**Crystals that contain tellurium and their shear modulus, bulk modulus and Fermi velocity**

The table below lists the shear modulus, bulk modulus and Fermi velocity of 6 crystals that contain tellurium. All values were calculated with PBEsol in Quantum ESPRESSO.

```
crystal           shear modulus (GPa)  bulk modulus (GPa)  mean Fermi velocity (×10⁵ m/s)
BeTe (NiAs type)                   23                  75                            5.89
LaTe (rock salt)                   23                  63                            6.94
ZnTe (rock salt)                   25                  67                            6.73
MnTe (rock salt)                   33                  54                            5.46
YTe (WC type)                      38                  67                            2.79
Al2TeC (P-4m2)                     41                  93                            4.29
```

On the whole, the Fermi velocity decreased as the shear modulus increased, so that crystals with a higher shear modulus mostly had a lower Fermi velocity. A comparison of ZnTe and BeTe gave a contrary result: ZnTe had a higher shear modulus (25 GPa, against 23 GPa for BeTe), but its Fermi velocity was higher (6.73 ×10⁵ m/s, against 5.89 ×10⁵ m/s).